# Calculated density and c-axis thermal expansion coefficient at 300 K of crystals of space group P3m1

Each row holds one of 9 crystals of space group P3m1. The columns give the density and c-axis thermal expansion coefficient at 300 K, calculated with PBEsol in VASP.

| crystal | density (g/cm³) | c-axis thermal expansion coefficient at 300 K (×10⁻⁶/K) |
|---|---|---|
| BaGaSiH | 4.9 | 19.1 |
| YScInN3 | 6.4 | 9.9 |
| TiSi3C4 | 3.4 | 3.0 |
| SiGe | 3.9 | 4.3 |
| CdHgSeS | 6.5 | 3.6 |
| SiSn | 4.6 | 4.5 |
| MgHgS2 | 5.0 | 1.3 |
| CaGaSiH | 3.5 | 24.9 |
| SrGaSiH | 4.3 | 22.9 |

In this table, the c-axis thermal expansion coefficient at 300 K does not follow the density in any clear way.

Calculations of this kind do not show whether all of these crystals can be made. Some of them exist only on paper.